# Mean nearest-neighbour distance and elastic constant C13 for a set of crystals that contain selenium

In the following table, 7 crystals that contain selenium are compared by their mean nearest-neighbour distance and elastic constant C13, each value calculated with LDA in CP2K 2026.2.

```
crystal    structure  mean nearest-neighbour distance (Å)  C13 (GPa)
NiSe       rock salt                                 2.43      130.8
GaInSeS          R3m                                 2.48       14.5
ZrTiSe2S2      P-3m1                                 2.52       11.8
InSe        P6_3/mmc                                 2.63       13.1
Sn2Se3S         P3m1                                 2.66       21.6
InTlSe3          R3m                                 2.73       36.0
SnPbSeS          R3m                                 2.89       46.7
```

Of all the entries, SnPbSeS reaches the largest mean nearest-neighbour distance and NiSe the smallest mean nearest-neighbour distance, at 2.89 Å and 2.43 Å respectively. Comparing mean nearest-neighbour distance with elastic constant C13 across the table reveals no clear pattern.